Below are 14 crystals of three elements. Their minimum direct gap, volume per atom and density were calculated using r2SCAN as implemented in VASP. The mean atomic mass column is derived from the formula and is not a result of the runs.

```
crystal           minimum direct gap (eV)  volume per atom (Å³)  density (g/cm³)  mean atomic mass (u)
Y3Ga4N7 (C2/m)                      2.200                 12.07            6.324                 45.98
Cd4HgTe5 (Imm2)                     0.762                 35.32            6.057                128.82
LaTlS2 (R-3m)                       2.916                 29.36            5.761                101.85
In3As2P (P3m1)                      0.331                 27.54            5.279                 87.55
MgCd7Se8 (P3m1)                     1.223                 28.59            5.238                 90.18
CsAgO (I4/mmm)                      1.825                 27.23            5.220                 85.59
ScInN2 (Pna2_1)                     2.591                 15.03            5.187                 46.95
TlGeI3 (R3m)                        1.091                 43.64            5.005                131.54
Al2Ga3As5 (Imm2)                    1.532                 22.80            4.644                 63.77
GaAl3N4 (P3m1)                      3.900                 10.65            4.027                 25.84
Mg5Se4S (Immm)                      2.473                 19.81            3.935                 46.95
CdCS3 (R-3c)                        1.671                 20.21            3.626                 44.12
CaBe2P2 (P-3m1)                     1.745                 16.06            2.482                 24.01
AlPO4 (C222_1)                      6.321                 14.73            2.292                 20.33
```

At the top end, Y3Ga4N7 reaches a density of 6.324 g/cm³, and at the bottom end AlPO4 has 2.292 g/cm³. On the whole, the mean atomic mass is higher where the density is higher.

The tendency does not hold for Y3Ga4N7 against TlGeI3: the density is higher for Y3Ga4N7 (6.324 g/cm³ against 5.005 g/cm³), whereas its mean atomic mass is lower (45.98 u against 131.54 u). The lower density of TlGeI3 comes from the room its atoms occupy, 43.64 Å³ per atom against 12.07 Å³ for Y3Ga4N7, which outweighs their greater mass. Averaged over the 3 crystals that contain phosphorus, the density is 3.351 g/cm³. For the others it is 5.002 g/cm³.